A table of density, lattice parameter a and band gap for crystals of space group P-43m that contain carbon

For 9 crystals of space group P-43m that contain carbon, the density, lattice parameter a and band gap were calculated with PBEsol. The calculations were done in SIESTA. The table shows the results.

| crystal | density (g/cm³) | a (Å) | band gap (eV) |
|---|---|---|---|
| Ge7C | 5.3 | 5.4509 | 0.00 |
| Si4Ge3C | 3.9 | 5.2594 | 0.00 |
| Si7C | 2.5 | 5.1787 | 0.00 |
| Si4GeC3 | 3.6 | 4.6751 | 0.00 |
| Ti3SiC4 | 3.7 | 4.6276 | 0.63 |
| Si3SnC4 | 4.4 | 4.5457 | 1.66 |
| TiSi3C4 | 3.4 | 4.4678 | 1.82 |
| Ge3C5 | 5.6 | 4.3511 | 1.22 |
| Si3C5 | 3.2 | 4.1979 | 1.26 |

The columns for lattice parameter a and band gap show a trend. The band gap mostly decreases as the lattice parameter a increases. One exception can be seen when Si3SnC4 is compared with Ge3C5. Si3SnC4 has the larger lattice parameter a, 4.5457 Å against 4.3511 Å. But its band gap is larger, 1.66 eV against 1.22 eV. TiSi3C4 and Si3C5 are another exception. TiSi3C4 has the larger lattice parameter a, with 4.4678 Å against 4.1979 Å. Still, its band gap of 1.82 eV is larger than the 1.26 eV of Si3C5. I split the table into two groups. The 4 crystals that contain germanium have a mean band gap of 0.30 eV. For the rest, the mean is 1.07 eV.